This table covers 15 films that contain gallium. Their minimum direct gap, electron affinity and ionisation energy come from PBEsol calculations run in GPAW 26.7.0. The geometries used here were relaxed with r2SCAN in an earlier step.

```
crystal            crystal structure    film  minimum direct gap (eV)  electron affinity (eV)  ionisation energy (eV)
Ga3In2As5(010)                    Cm   6.2 Å                    0.729                     4.6                    4.96
AlGa2Sb2As(11-20)               P3m1   4.2 Å                    1.608                     3.6                    4.99
AlGa4P5(100)                    Imm2   3.9 Å                    2.009                     3.7                    5.74
Ga2AsN(11-20)                   P3m1   5.4 Å                    0.986                     4.5                    5.09
GaIn2SbAs2(100)                 Imm2   8.6 Å                    1.007                     3.8                    4.80
GaIn3P4(010)                      Cm  10.2 Å                    1.381                     3.9                    5.28
Al2GaSb2As(010)                 Imm2   6.4 Å                    0.433                     4.7                    4.87
GaAlAs2(100)                  Pmn2_1   6.0 Å                    0.367                     4.8                    5.20
GaInSbP(11-20)                  P3m1   8.4 Å                    1.050                     3.8                    4.78
GaBP2(11-20)                     R3m   7.1 Å                    1.049                     4.5                    5.33
Al2GaAsP2(010)                  Imm2   3.9 Å                    2.127                     3.5                    5.57
AlGaInP3(010)                     Cm   5.9 Å                    0.776                     4.8                    5.43
GaAs(110)                zinc blende  14.3 Å                    0.963                     4.1                    4.86
AlGa2P3(100)                      C2   5.8 Å                    0.502                     5.0                    5.47
GaInAs2(11-20)                  P3m1   4.1 Å                    1.797                     3.6                    5.34
```

In most pairs, the crystal with the larger electron affinity has the smaller minimum direct gap. The tendency fails for AlGa4P5(100) and AlGa2Sb2As(11-20). Although AlGa4P5(100) has the larger electron affinity, 3.7 eV against 3.6 eV, its minimum direct gap of 2.009 eV is larger than the 1.608 eV of AlGa2Sb2As(11-20). AlGa2P3(100) has the largest electron affinity, 5.0 eV, while Al2GaAsP2(010) has the smallest, 3.5 eV.